For each of 18 crystals of two elements, the shear modulus and longitudinal speed of sound were calculated using PET-MAD-S 1.6 as implemented in UPET, and the results are collected in the following table.

```
crystal             shear modulus (GPa)  longitudinal speed of sound (km/s)
Sc4C3 (R-3m)                      55.79                               7.705
Li5Zn (P-62m)                     10.27                               4.684
GaSb (I-4m2)                      28.99                               3.790
TaMo2 (Fmmm)                      85.52                               4.781
BaF2 (fluorite)                   28.36                               4.488
Ta4Al3 (P6/mmm)                  113.53                               5.302
Al6Ru (R-3)                       81.72                               7.302
MgTe (P6_422)                     16.23                               3.876
NbMo3 (R-3m)                      83.35                               5.369
Ge5C3 (P-43m)                     94.89                               6.647
AuGe2 (fluorite)                  15.63                               3.579
TiRu3 (Immm)                      98.00                               5.936
CuSe (zinc blende)                16.91                               4.188
VMo3 (Immm)                       92.25                               5.755
CuTe (zinc blende)                14.71                               3.619
TiRu (CsCl type)                 102.89                               5.977
FeSe2 (Pnnm)                      90.79                               5.765
SnSb (rock salt)                  32.70                               3.807
```

On the whole, the shear modulus tends to be higher where the longitudinal speed of sound is higher. The trend does not hold for Sc4C3 and Ta4Al3. The longitudinal speed of sound is higher for Sc4C3 (7.705 km/s) than for Ta4Al3 (5.302 km/s), but the shear modulus of Sc4C3, 55.79 GPa, is lower than the 113.53 GPa of Ta4Al3. Another such case involves Li5Zn and GaSb. Here Li5Zn has the higher longitudinal speed of sound (4.684 km/s versus 3.790 km/s), whereas its shear modulus (10.27 GPa) is lower than that of GaSb (28.99 GPa). The values of shear modulus span the interval between 10.27 GPa, for Li5Zn, and 113.53 GPa, for Ta4Al3.